For 12 point defects in crystals that contain carbon we now have maximum gap near the Fermi level and distance to the site's neighbours, calculated at the PBEsol level in the unnamed code. They are all in the table.

| crystal | crystal structure | defect | max. gap near the Fermi level (eV) | mean distance to neighbours (Å) |
|---|---|---|---|---|
| Al4C3 | R-3m | Sb-doped, cell of 63 atoms | 0.673 | 2.45 |
| Sc4C3 | I-43d | Na-doped, cell of 28 atoms | 0.278 | 2.43 |
| Mg2C | antifluorite | 2.5% Se | 0.542 | 2.37 |
| Ge2SnC3 | Cc | P-doped, cell of 36 atoms | 1.151 | 2.34 |
| AgCSN | Pnnm | Bi-doped, cell of 32 atoms | 1.270 | 2.22 |
| HfSiC2 | P3m1 | Ga-doped, cell of 72 atoms | 1.035 | 2.11 |
| CdCN2 | R-3m | 6.25% Ga | 1.951 | 2.10 |
| SiC | R3m | Sn-doped, cell of 40 atoms | 1.691 | 2.07 |
| B3PC6N2 | P1 | S-doped, cell of 48 atoms | 1.410 | 1.82 |
| C | diamond | 3.12% N | 3.437 | 1.59 |
| Si2CO6 | C2 | N-doped, cell of 54 atoms | 1.976 | 1.55 |
| Na2CO3 | C2/m | 12.5% B | 3.847 | 1.36 |

Na2CO3 with 12.5% B comes out with the largest maximum gap near the Fermi level, 3.847 eV. The smallest maximum gap near the Fermi level belongs to Na-doped Sc4C3, at 0.278 eV. On the whole, crystals with a larger maximum gap near the Fermi level have a smaller distance to the site's neighbours, though not every pair follows this. CdCN2 with 6.25% Ga and S-doped B3PC6N2 don't fit this. The maximum gap near the Fermi level of CdCN2 with 6.25% Ga is larger (1.951 eV vs. 1.410 eV), but its distance to the site's neighbours of 2.10 Å is larger than the 1.82 Å of S-doped B3PC6N2.